# Calculated band gaps of crystals of three elements

Here we compare 9 crystals of three elements by their band gaps. The values are not measured but calculated, with r2SCAN in the unnamed plane-wave code. The calculations use structures that had previously been relaxed with PBE+D3(BJ). The mean atomic mass follows from the formula of each crystal and is not among the calculated results.

| crystal | structure | band gap (eV) | mean atomic mass (u) |
|---|---|---|---|
| ScVI6 | P-31m | 0.000 | 107 |
| W2Se3S | P3m1 | 1.003 | 106 |
| HfSnSe4 | P2/m | 0.000 | 102 |
| WSeS | P-3m1 | 0.837 | 98 |
| TaBiS4 | Cm | 0.000 | 86 |
| Sn4Se3S5 | Pm | 1.046 | 73 |
| ZnSnO2 | P4/nmm | 1.549 | 54 |
| NbMoS4 | Cm | 0.000 | 53 |
| ScCuCl4 | P2/m | 0.645 | 42 |

ZnSnO2 and NbMoS4 have nearly the same mean atomic mass (54 u and 53 u), but clearly different band gap (1.549 eV and 0.000 eV). In this table, mean atomic mass and band gap show no clear relation to each other.